# Single layers and their minimum direct gap, electron affinity and ionisation energy

What we had here were 8 single layers, and for each of them we calculated the minimum direct gap, electron affinity and ionisation energy with HSE03, using VASP. We did not relax the structures in these runs. That had been done beforehand with PBE+D3(BJ).

| crystal | minimum direct gap (eV) | electron affinity (eV) | ionisation energy (eV) |
|---|---|---|---|
| CuI | 3.1 | 2.33 | 5.4 |
| MoSe2 | 1.9 | 3.68 | 5.6 |
| HfNCl | 3.1 | 3.70 | 6.8 |
| GaInSeS | 2.1 | 4.21 | 6.3 |
| PtS2 | 2.7 | 4.43 | 7.0 |
| Hf2TiSnS8 | 1.6 | 5.53 | 6.8 |
| TiS2 | 1.0 | 5.55 | 6.0 |
| ZrSnS4 | 1.6 | 6.13 | 7.0 |

Crystals whose ionisation energy was higher usually had an electron affinity that was larger as well, with some exceptions. HfNCl and TiS2 were among the cases that broke the trend. With 6.8 eV, HfNCl had an ionisation energy that was higher than the 6.0 eV of TiS2, and still its electron affinity of 3.70 eV was smaller than the 5.55 eV of TiS2. When we split the table, the 5 crystals that contain sulfur averaged an ionisation energy of 6.6 eV and the rest one of 5.9 eV.